### Computed volume per atom, lattice parameter b and band gap of selected crystals of space group Pm that contain arsenic

The table below lists the volume per atom, lattice parameter b and band gap of 11 crystals of space group Pm that contain arsenic, all calculated with LDA in SIESTA 5.4.2. Band gaps calculated with LDA are usually smaller than measured ones.

| crystal | volume per atom (Å³) | b (Å) | band gap (eV) |
|---|---|---|---|
| Al2Ga2As3P | 21.890 | 3.957 | 1.30 |
| Al3B5As8 | 16.481 | 3.456 | 0.00 |
| Ga2In2SbAsP2 | 24.935 | 4.128 | 0.00 |
| TaPtAs2Br2 | 21.518 | 3.231 | 0.00 |
| In3SbAsP | 28.667 | 4.323 | 0.00 |
| TaPtAs2I2 | 24.364 | 3.626 | 0.00 |
| Al3Ga2InAs6 | 23.269 | 4.041 | 0.95 |
| AlGa2BAs4 | 20.035 | 3.816 | 0.65 |
| In4SbAs2N | 25.448 | 4.135 | 0.00 |
| AlGa6InAs8 | 23.031 | 4.026 | 0.39 |
| AlInAsP | 23.840 | 4.071 | 1.01 |

In most cases a larger volume per atom goes with a larger lattice parameter b. TaPtAs2I2 goes against this. Its volume per atom is larger than that of AlGa6InAs8 (24.364 Å³ against 23.031 Å³), yet its lattice parameter b is smaller (3.626 Å against 4.026 Å). Looking at the lattice parameter b, the two ends of the range are In3SbAsP at 4.323 Å and TaPtAs2Br2 at 3.231 Å.